The table summarizes PET-OMat-S results from UPET 0.3.1 for the elastic constant C13, lattice thermal conductivity at 300 K and elastic constant C11 of 12 crystals of space group P3m1.

| crystal | C13 (GPa) | lattice thermal conductivity at 300 K (W/(m K)) | C11 (GPa) |
|---|---|---|---|
| Cd3HgTe2Se2 | 25.4 | 1 | 57.59 |
| CdHgS2 | 35.5 | 2 | 74.09 |
| ZnCd5Te4Se2 | 24.2 | 3 | 58.43 |
| YScAlN3 | 82.5 | 6 | 342.81 |
| MgCdSeS | 32.7 | 10 | 71.12 |
| Al2InSb3 | 24.9 | 12 | 78.02 |
| Al2InAs3 | 30.6 | 20 | 108.78 |
| Al4Sb3As | 24.1 | 23 | 92.80 |
| Al2InP3 | 38.9 | 31 | 132.70 |
| Al5InP6 | 37.7 | 33 | 137.50 |
| Al4AsP3 | 35.9 | 44 | 141.89 |
| ScAlN2 | 123.3 | 51 | 248.10 |

- Of all entries, ScAlN2 shows the highest lattice thermal conductivity at 300 K, 51 W/(m K), and Cd3HgTe2Se2 the lowest, 1 W/(m K).
- There is a general trend for the elastic constant C11 to be higher where the lattice thermal conductivity at 300 K is higher.
- Not every crystal follows this pattern. Compare Al4Sb3As and YScAlN3, whose lattice thermal conductivity at 300 K values are 23 W/(m K) and 6 W/(m K), respectively. Although the lattice thermal conductivity at 300 K of Al4Sb3As is higher, its elastic constant C11 (92.80 GPa) is lower than that of YScAlN3 (342.81 GPa).
- The 4 crystals that contain cadmium have a mean lattice thermal conductivity at 300 K of 4 W/(m K), compared with 28 W/(m K) for the rest.
- The series Al2InP3 31 W/(m K), Al2InAs3 20 W/(m K), Al2InSb3 12 W/(m K) shows the lattice thermal conductivity at 300 K dropping steadily as one element moves down its group.